For 9 crystals that contain magnesium, the band gap and effective electron mass were computed at the AM05 level in Quantum ESPRESSO 7.5 and are listed here. Band gaps from AM05 tend to be smaller than measured band gaps.

\begin{tabular}{lrrr}
\hline
crystal & structure & band gap (eV) & electron mass (mₑ) \\
\hline
Mg2GeO4 & spinel & 3.2 & 0.3 \\
MgS & rock salt & 2.7 & 0.3 \\
Mg2SiO4 & spinel & 4.9 & 0.4 \\
MgTe & rock salt & 0.5 & 0.2 \\
MgSe & rock salt & 1.8 & 0.3 \\
MgO & rock salt & 4.6 & 0.3 \\
BaMg2Sb2 & P-3m1 & 0.8 & 0.3 \\
MgZn2BeTe4 & P3m1 & 1.7 & 0.1 \\
MgBeCd2Te4 & P3m1 & 1.3 & 0.1 \\
\hline
\end{tabular}

At the top of the range for band gap was Mg2SiO4 with 4.9 eV. At the bottom was MgTe with 0.5 eV. In most cases, the crystals with the larger effective electron mass also showed the larger band gap. The trend did not hold for BaMg2Sb2 and MgZn2BeTe4: BaMg2Sb2 had the larger effective electron mass (0.3 mₑ, against 0.1 mₑ for MgZn2BeTe4), but its band gap, 0.8 eV, was smaller than that of MgZn2BeTe4, 1.7 eV. Along MgO 4.6 eV, MgS 2.7 eV, MgSe 1.8 eV, MgTe 0.5 eV, with one element stepping down its group, each step lowered the band gap. Averaged over the 3 crystals that contain oxygen, the band gap was 4.2 eV. For the remaining crystals the mean was 1.5 eV.